Calculated outward shift of the neighbours and maximum shift of a host atom of point defects in crystals that contain rhenium

The table lists the outward shift of the neighbours and maximum shift of a host atom of 11 point defects in crystals that contain rhenium. All values were calculated with MACE-MPA-0 in MACE.

| crystal | crystal structure | defect | mean outward shift of neighbours (Å) | max. shift of a host atom (Å) |
|---|---|---|---|---|
| Re3MoO12 | P4/mmm | O vacancy (site 1 of 4), cell of 31 atoms | 0.17 | 0.191 |
| Ba2MgReO6 | Fm-3m | O vacancy, cell of 29 atoms | 0.12 | 0.170 |
| ReWO6 | Cmmm | O vacancy (site 2 of 6), cell of 23 atoms | 0.12 | 0.264 |
| ReTcO6 | P4/mmm | O vacancy (next to 2 Re), cell of 31 atoms | 0.05 | 0.199 |
| ReW2O9 | Cmmm | O vacancy (site 3 of 4), cell of 23 atoms | 0.03 | 0.190 |
| Re2MoO9 | Cmmm | Mo-on-Re antisite, cell of 24 atoms | 0.03 | 0.035 |
| Re | hcp | Re vacancy, cell of 35 atoms | 0.00 | 0.028 |
| ReB2 | P6_3/mmc | Re vacancy, cell of 23 atoms | 0.00 | 0.021 |
| Re2C | P6_3/mmc | C vacancy, cell of 23 atoms | -0.01 | 0.024 |
| IrRe3 | I4/mmm | Re vacancy (site 2 of 2), cell of 31 atoms | -0.01 | 0.008 |
| Ti2ReB2 | P4/mbm | Re-on-Ti antisite, cell of 30 atoms | -0.01 | 0.040 |

The outward shift of the neighbours and the maximum shift of a host atom tend to rise together. A larger outward shift of the neighbours mostly goes with a larger maximum shift of a host atom. The tendency does not hold for the Re vacancy in ReB2 and the Re-on-Ti antisite in Ti2ReB2. The outward shift of the neighbours of the Re vacancy in ReB2 is larger (0.00 Å, against -0.01 Å for the Re-on-Ti antisite in Ti2ReB2). Its maximum shift of a host atom is smaller (0.021 Å, against 0.040 Å). The maximum shift of a host atom ranges from 0.008 Å for the Re vacancy in IrRe3 to 0.264 Å for the O vacancy in ReWO6.